Calculated outward shift of the neighbours and density of states near the Fermi level for point defects in crystals that contain niobium

Listed below are 7 point defects in crystals that contain niobium together with their outward shift of the neighbours and density of states near the Fermi level. The values come from LDA calculations performed in Quantum ESPRESSO.

```
crystal    crystal structure                                      defect  mean outward shift of neighbours (Å)  DOS within 0.4 eV of the Fermi level (states/eV per atom)
BaNbO3              P6_3/mmc  Ba vacancy (site 1 of 2), cell of 29 atoms                                 0.039                                                       0.25
HfTaNb2N4               Pmm2         Nb-on-Hf antisite, cell of 32 atoms                                -0.014                                                       0.27
NbWO4                   Cmmm          Nb-on-W antisite, cell of 24 atoms                                 0.037                                                       0.43
Nb5Ge3                I4/mcm  Nb vacancy (4-fold site), cell of 31 atoms                                -0.219                                                       0.46
Nb2W2Mo               I4/mmm         Mo-on-Nb antisite, cell of 25 atoms                                -0.018                                                       0.49
Ti3NbSi4                Pmmm         Si-on-Nb antisite, cell of 32 atoms                                -0.023                                                       0.58
Hf3Nb2Ga3           P6_3/mcm                Nb vacancy, cell of 31 atoms                                -0.058                                                       0.68
```

Among the crystals listed, the Ba vacancy in BaNbO3 has the largest outward shift of the neighbours, at 0.039 Å, while the Nb vacancy in Nb5Ge3 has the smallest, at -0.219 Å. In general, the density of states near the Fermi level falls as the outward shift of the neighbours rises, though not in every case. The Si-on-Nb antisite in Ti3NbSi4 and the Nb vacancy in Nb5Ge3 run counter to this tendency. The Si-on-Nb antisite in Ti3NbSi4 has the larger outward shift of the neighbours of the two, -0.023 Å against -0.219 Å, but a higher density of states near the Fermi level, 0.58 states/eV per atom against 0.46 states/eV per atom.